**Calculated mean nearest-neighbour distance and band gap for crystals that contain bromine**

The table below lists the mean nearest-neighbour distance and band gap of 10 crystals that contain bromine, calculated with GFN1-xTB in tblite. The column of mean atomic masses is derived from the formulas and is independent of the calculations.

\begin{tabular}{lrrrr}
\hline
crystal & structure & mean atomic mass (u) & mean nearest-neighbour distance (Å) & band gap (eV) \\
\hline
Ag2Br3 & R-3c & 91.09 & 2.768 & 0.0 \\
CuBr & P6\_3/mmc & 71.72 & 2.453 & 1.0 \\
AgBr & CsCl type & 93.89 & 3.087 & 1.1 \\
LiAg3Br2Cl2 & P4mm & 70.16 & 2.625 & 1.5 \\
CuAg3Br4 & Pm-3m & 88.35 & 2.882 & 1.6 \\
Ag2BrCl & Fd-3m & 82.77 & 2.829 & 1.8 \\
CuAgBr2 & P-4m2 & 82.81 & 2.571 & 2.1 \\
CuBr & wurtzite & 71.72 & 2.515 & 2.2 \\
Ag2BrCl & P3m1 & 82.77 & 2.663 & 2.5 \\
Ag4Br3Cl & P-43m & 88.33 & 2.675 & 2.6 \\
\hline
\end{tabular}

The mean nearest-neighbour distance and the mean atomic mass move largely in step, and a higher mean atomic mass is found mostly among the crystals whose mean nearest-neighbour distance is larger. Among the crystals that break the pattern are Ag2BrCl (Fd-3m) and Ag4Br3Cl, where a larger mean nearest-neighbour distance for Ag2BrCl (Fd-3m) (2.829 Å against 2.675 Å) goes with a lower mean atomic mass (82.77 u against 88.33 u). The largest mean nearest-neighbour distance in the set belongs to AgBr (3.087 Å), and the smallest belongs to CuBr (P6_3/mmc) (2.453 Å).